Arsenic-doped crystals that contain sulfur, maximum gap near the Fermi level, change in volume per atom and substitution energy from calculation

The maximum gap near the Fermi level, change in volume per atom and substitution energy of 12 arsenic-doped crystals that contain sulfur were calculated with r2SCAN+rVV10 in the unnamed plane-wave code and are tabulated below.

| crystal | crystal structure | defect | max. gap near the Fermi level (eV) | change in volume (%) | substitution energy (eV) |
|---|---|---|---|---|---|
| ZnCd3SeS3 | Pmm2 | As-doped, cell of 32 atoms | 1.3 | 0.683 | 2.669 |
| Ga2TeS2 | I4_1md | As-doped, cell of 30 atoms | 1.2 | -0.739 | 1.316 |
| ZnS | P6_3mc | As-doped, cell of 32 atoms | 1.1 | 2.010 | 4.285 |
| SnS2 | CdI2 type | As-doped, cell of 27 atoms | 0.9 | -1.257 | 2.008 |
| W4SeS7 | P3m1 | As-doped, cell of 48 atoms | 0.9 | -0.187 | 1.683 |
| Pt2Sn3S10 | C2/m | As-doped, cell of 45 atoms | 0.9 | -0.642 | 2.246 |
| Ga3Se2S | P3m1 | As-doped, cell of 36 atoms | 0.8 | -0.816 | 1.738 |
| W2SeS3 | P-3m1 | As-doped, cell of 36 atoms | 0.7 | -0.601 | 1.601 |
| Cu2ZnSnS4 | I-4 | As-doped, cell of 32 atoms | 0.5 | 2.488 | 3.803 |
| W2Mo2Te5Se2S | Cm | As-doped, cell of 24 atoms | 0.5 | -1.414 | 0.622 |
| WMoS4 | P-6m2 | As-doped, cell of 24 atoms | 0.4 | -0.186 | 2.240 |
| ZnHgS2 | P3m1 | As-doped, cell of 36 atoms | 0.3 | 0.512 | 1.838 |

Of the crystals listed, As-doped Cu2ZnSnS4 has the largest change in volume per atom (2.488 %) and As-doped W2Mo2Te5Se2S the smallest change in volume per atom (-1.414 %). A higher substitution energy tends to go with a larger change in volume per atom.

The tendency does not hold for As-doped SnS2 and As-doped W2SeS3: the substitution energy of As-doped SnS2 is higher (2.008 eV against 1.601 eV), while its change in volume per atom is smaller (-1.257 % against -0.601 %). Averaged over the 4 crystals that contain zinc, the change in volume per atom is 1.423 %, compared with -0.730 % for the rest.

Each defect is neutral, and its energy assumes that atoms are exchanged with the pure elements.